# Calculated gap between filled and empty levels, maximum shift of a host atom, defect formation energy and outward shift of the neighbours of point defects in crystals that contain germanium

This table collects calculated gap between filled and empty levels, maximum shift of a host atom, defect formation energy and outward shift of the neighbours for 10 point defects in crystals that contain germanium, obtained with r2SCAN as implemented in VASP.

```
crystal     crystal structure                                               defect  gap between filled and empty levels (eV)  max. shift of a host atom (Å)  defect formation energy (eV)  mean outward shift of neighbours (Å)
TiHg4GeSe8                 C2           Hg vacancy (site 2 of 3), cell of 27 atoms                                       0.9                           1.27                           1.6                                 −0.30
CdAg2GeTe4                I-4                  Ge-on-Cd antisite, cell of 32 atoms                                       0.2                           0.35                           1.8                                  0.01
Si2GeSn                 P-4m2                         Si vacancy, cell of 31 atoms                                       0.0                           0.43                           2.1                                 −0.20
Si5Ge2                    R3m           Ge vacancy (site 2 of 4), cell of 41 atoms                                       0.0                           2.26                           3.3                                 −0.62
SiGeO4                P-42_1m  O vacancy (next to 1 Ge and 2 Si), cell of 23 atoms                                       3.1                           0.44                           5.6                                 −0.04
Si4GeSnN8                  Pm    Ge-on-Si antisite (site 1 of 4), cell of 28 atoms                                       3.3                           0.09                           2.3                                  0.08
GeSn3O8                  Pmmm           Sn vacancy (site 1 of 3), cell of 23 atoms                                       0.0                           0.12                          12.9                                  0.07
SiGe5N8                   I-4           Ge vacancy (site 1 of 2), cell of 27 atoms                                       0.7                           0.08                           8.0                                  0.00
Zr3GeO8                 I-42m           Zr vacancy (4-fold site), cell of 23 atoms                                       0.9                           0.31                          17.1                                 −0.03
Si3Ge3N8                   P3           Ge vacancy (site 1 of 2), cell of 27 atoms                                       0.2                           0.24                           9.3                                  0.11
```

Where the maximum shift of a host atom is larger, the outward shift of the neighbours is in most cases smaller. One case against the tendency: the Ge vacancy in Si3Ge3N8, with a larger maximum shift of a host atom than the Ge vacancy in SiGe5N8 (0.24 Å against 0.08 Å), has an outward shift of the neighbours of 0.11 Å, which is larger than the 0.00 Å of the Ge vacancy in SiGe5N8. Among these crystals, the largest maximum shift of a host atom belongs to the Ge vacancy in Si5Ge2, at 2.26 Å, and the smallest to the Ge vacancy in SiGe5N8, at 0.08 Å. A mean maximum shift of a host atom of 0.14 Å holds for the 3 crystals that contain nitrogen, against 0.74 Å for all others. Only neutral defects are considered. The energies take the pure elements as the source and sink of exchanged atoms.